The rows hold 12 crystals that contain aluminium. Their maximum atomic spin moment and formation energy are calculated values, obtained with PBE+U in VASP. Mean atomic masses follow from the formulas. They are not results of the calculations.

| crystal | max. spin moment of an atom (μB) | formation energy (eV/atom) | mean atomic mass (u) |
|---|---|---|---|
| GdAlRh (Pnma) | 6.9 | -0.848 | 95.7 |
| SrGdAl3O7 (Cmm2) | 6.8 | -3.556 | 36.5 |
| Eu2Al5Ni3 (Ibam) | 6.7 | -0.391 | 61.5 |
| EuAl4Ni (P2_1/m) | 6.7 | -0.417 | 53.1 |
| EuAl8Ir4 (I4/mmm) | 6.7 | -0.695 | 87.4 |
| MnAlAgF6 (P4_2nm) | 4.7 | -2.958 | 33.8 |
| Ba2MnAlO5 (Imma) | 4.0 | -2.925 | 48.5 |
| RbAlFeF6 (Imma) | 3.8 | -3.328 | 31.4 |
| Al2Fe3O6 (Pnnm) | 3.7 | -2.239 | 28.9 |
| Sr2CrAlO5 (Ima2) | 2.9 | -3.067 | 37.1 |
| SrV2Al2O7 (P1) | 1.9 | -2.875 | 29.6 |
| TiAl2Ni3O8 (Pmc2_1) | 1.8 | -2.409 | 29.0 |

Where the mean atomic mass is higher, the maximum atomic spin moment is mostly larger too. Eu2Al5Ni3 breaks the tendency. With 61.5 u, its mean atomic mass is higher than the 36.5 u of SrGdAl3O7. Its maximum atomic spin moment of 6.7 μB is smaller than the 6.8 μB of SrGdAl3O7. Sr2CrAlO5 and MnAlAgF6 are another exception. Sr2CrAlO5 has the higher mean atomic mass, 37.1 u against 33.8 u. Yet its maximum atomic spin moment is smaller, 2.9 μB against 4.7 μB. Of the crystals, 3 contain europium. Their mean maximum atomic spin moment is 6.7 μB, against 4.1 μB for the others. The maximum atomic spin moment of GdAlRh is the largest here, at 6.9 μB. That of TiAl2Ni3O8 is the smallest, at 1.8 μB. The mean atomic mass of SrGdAl3O7 is 36.5 u, that of Sr2CrAlO5 is 37.1 u, nearly the same. The maximum atomic spin moment is 6.8 μB for SrGdAl3O7 but 2.9 μB for Sr2CrAlO5.